The table lists substitution energy, change in volume per atom, maximum gap near the Fermi level and distance to the site's neighbours for 12 point defects in crystals that contain zinc, calculated with PBEsol in VASP 6.6.1.

<table>
<tr><th>crystal</th><th>crystal structure</th><th>defect</th><th>substitution energy (eV)</th><th>change in volume (%)</th><th>max. gap near the Fermi level (eV)</th><th>mean distance to neighbours (Å)</th></tr>
<tr><td>ZnCu2GeS4</td><td>I-42m</td><td>Ga-doped, cell of 40 atoms</td><td>−0.7</td><td>−0.02</td><td>0.521</td><td>2.283</td></tr>
<tr><td>ZnSnP2</td><td>I-42d</td><td>In-doped, cell of 32 atoms</td><td>0.3</td><td>−0.21</td><td>0.780</td><td>2.527</td></tr>
<tr><td>ZnCdSe2</td><td>P6_3mc</td><td>Br-doped, −1.5% biaxial strain in the (0001) plane, cell of 32 atoms</td><td>1.0</td><td>1.44</td><td>0.441</td><td>2.727</td></tr>
<tr><td>ZnPdP4</td><td>Pc</td><td>Au-doped, cell of 24 atoms</td><td>1.4</td><td>1.78</td><td>0.544</td><td>2.586</td></tr>
<tr><td>MgZn5Te3S3</td><td>P3m1</td><td>P-doped, cell of 36 atoms</td><td>1.7</td><td>−0.12</td><td>1.005</td><td>2.326</td></tr>
<tr><td>ZnCd3Se4</td><td>P-43m</td><td>Ag-doped, cell of 32 atoms</td><td>1.8</td><td>0.70</td><td>0.489</td><td>2.579</td></tr>
<tr><td>Zn2SeS</td><td>P3m1</td><td>I-doped, cell of 32 atoms</td><td>2.0</td><td>2.99</td><td>1.401</td><td>2.767</td></tr>
<tr><td>ZnS</td><td>wurtzite</td><td>Br-doped, cell of 36 atoms</td><td>2.1</td><td>2.88</td><td>2.028</td><td>2.622</td></tr>
<tr><td>ZnO</td><td>zinc blende</td><td>Cu-doped, cell of 32 atoms</td><td>2.7</td><td>−0.22</td><td>0.338</td><td>1.983</td></tr>
<tr><td>MgZnO2</td><td>R-3m</td><td>Cl-doped, +2.4% biaxial strain in the (0001) plane, cell of 28 atoms</td><td>4.6</td><td>3.89</td><td>2.270</td><td>2.420</td></tr>
<tr><td>Zn2SiO4</td><td>I-42d</td><td>Sn-doped, cell of 28 atoms</td><td>4.6</td><td>4.21</td><td>2.047</td><td>1.958</td></tr>
<tr><td>MgZnCdO3</td><td>Cm</td><td>N-doped, cell of 24 atoms</td><td>5.4</td><td>0.56</td><td>0.418</td><td>2.111</td></tr>
</table>

Crystals with a larger change in volume per atom mostly have a larger maximum gap near the Fermi level as well. An exception appears with Br-doped ZnCdSe2 (change in volume per atom 1.44 %, maximum gap near the Fermi level 0.441 eV) and In-doped ZnSnP2 (change in volume per atom −0.21 %, maximum gap near the Fermi level 0.780 eV): the crystal with the larger change in volume per atom, Br-doped ZnCdSe2, has the smaller maximum gap near the Fermi level.

The defects are neutral, and their energies refer to atoms exchanged with the pure elements.